## Calculated minimum direct gaps of crystals of space group I-4m2

We calculated the minimum direct gaps for 13 crystals of space group I-4m2 with HSE03 in VASP. The results are given in the table. The calculations started from structures that had been relaxed with PBE. The mean atomic mass in the table was not a result of the calculations but followed directly from the formula.

```
crystal,mean atomic mass (u),minimum direct gap (eV)
ZrTiO4,34,3.64
HfTiO4,48,3.64
YAgSO,61,2.07
AlIn2P3,58,1.80
Be2HgTe2Se,92,1.23
AlIn2N3,50,1.22
Cd3TeS2,88,1.17
Ga2TlP3,73,0.96
In3AsP2,80,0.71
AlIn2As3,80,0.71
Sc2GeTe4,96,0.69
AlIn2Sb3,104,0.52
Cd2HgTe2Se,127,0.49
```

As a rule, though not without exceptions, the crystals with the larger minimum direct gap were those with the lower mean atomic mass. Comparing Be2HgTe2Se with Ga2TlP3 gave a counterexample. The minimum direct gap of Be2HgTe2Se, 1.23 eV, was larger than that of Ga2TlP3, 0.96 eV, whereas its mean atomic mass, 92 u, was higher than the 73 u found for Ga2TlP3. Taking only the 3 crystals that contain oxygen, we obtained a mean minimum direct gap of 3.12 eV, compared with 0.95 eV for all others.